**Table of maximum gap near the Fermi level and substitution energy for lead-doped crystals**

The table below lists the maximum gap near the Fermi level and substitution energy of 8 lead-doped crystals. All values were calculated with PBEsol in GPAW.

| crystal | crystal structure | defect | max. gap near the Fermi level (eV) | substitution energy (eV) |
|---|---|---|---|---|
| NbZn2BiN4 | Pm | Pb-doped, −0.75% biaxial strain in the (010) plane, cell of 32 atoms | 0.51 | 0.49 |
| ZnAg2SnS4 | I-4 | Pb-doped, cell of 32 atoms | 0.56 | 1.02 |
| GeSb2Te3Se | – | Pb-doped, sheet, cell of 28 atoms | 0.65 | -0.08 |
| GaInSeS | – | Pb-doped, sheet, cell of 36 atoms | 1.07 | 1.42 |
| LiAlS2 | P3m1 | Pb-doped, cell of 36 atoms | 2.12 | 2.04 |
| Sr4SnO6 | R-3c | Pb-doped, cell of 44 atoms | 2.64 | 2.59 |
| Lu2O3 | P-3m1 | Pb-doped, −1.5% biaxial strain in the (0001) plane, cell of 30 atoms | 2.86 | 7.22 |
| NaBr | rock salt | Pb-doped, cell of 32 atoms | 3.90 | 3.82 |

As a rule, crystals with a higher substitution energy also have a larger maximum gap near the Fermi level, though the tendency is not strict. Pb-doped NbZn2BiN4 and Pb-doped GeSb2Te3Se show an exception. The substitution energy is higher for Pb-doped NbZn2BiN4 (0.49 eV, against -0.08 eV for Pb-doped GeSb2Te3Se), yet the maximum gap near the Fermi level of Pb-doped NbZn2BiN4 is smaller: 0.51 eV against 0.65 eV.

All defects considered here carry no charge. Their energies refer to atoms exchanged with the pure elements.